Each row of the table below is one of 15 crystals of space group P4mm that contain platinum. The columns give the maximum zone-centre phonon frequency without LO shift and elastic constant C33, which we calculated with SevenNet-0 in SevenNet.

```json
[
  {"crystal": "Al2CuPtRu2", "max. phonon at Γ, no LO shift (cm⁻¹)": 358.3, "C33 (GPa)": 269},
  {"crystal": "Fe2Co3Ni2Pt7", "max. phonon at Γ, no LO shift (cm⁻¹)": 273.0, "C33 (GPa)": 268},
  {"crystal": "CoCuPtRu", "max. phonon at Γ, no LO shift (cm⁻¹)": 274.6, "C33 (GPa)": 257},
  {"crystal": "Fe2Co3Cu2Pt7", "max. phonon at Γ, no LO shift (cm⁻¹)": 243.6, "C33 (GPa)": 250},
  {"crystal": "MnFeNi9Pt", "max. phonon at Γ, no LO shift (cm⁻¹)": 271.6, "C33 (GPa)": 242},
  {"crystal": "Al2CoPtRu2", "max. phonon at Γ, no LO shift (cm⁻¹)": 337.4, "C33 (GPa)": 238},
  {"crystal": "Ga4NiCu4Pt", "max. phonon at Γ, no LO shift (cm⁻¹)": 241.8, "C33 (GPa)": 227},
  {"crystal": "Mn3Ni2Pt3", "max. phonon at Γ, no LO shift (cm⁻¹)": 331.7, "C33 (GPa)": 211},
  {"crystal": "Al3CoNiPt", "max. phonon at Γ, no LO shift (cm⁻¹)": 323.7, "C33 (GPa)": 204},
  {"crystal": "Fe2Co2NiPt", "max. phonon at Γ, no LO shift (cm⁻¹)": 278.3, "C33 (GPa)": 203},
  {"crystal": "Mn2Ni3Pt3", "max. phonon at Γ, no LO shift (cm⁻¹)": 244.8, "C33 (GPa)": 203},
  {"crystal": "Co2Cu4PtRu", "max. phonon at Γ, no LO shift (cm⁻¹)": 251.3, "C33 (GPa)": 183},
  {"crystal": "Co2Cu4PdPt", "max. phonon at Γ, no LO shift (cm⁻¹)": 236.4, "C33 (GPa)": 171},
  {"crystal": "Co2Ni3Pt3", "max. phonon at Γ, no LO shift (cm⁻¹)": 251.6, "C33 (GPa)": 170},
  {"crystal": "Li2Pt4BiAsO8", "max. phonon at Γ, no LO shift (cm⁻¹)": 577.3, "C33 (GPa)": 81}
]
```

We also compared the elastic constant C33 with the maximum zone-centre phonon frequency without LO shift, but in this table the two showed no clear relation. Looking down the elastic constant C33 column, we found the largest value for Al2CuPtRu2 (269 GPa) and the smallest for Li2Pt4BiAsO8 (81 GPa).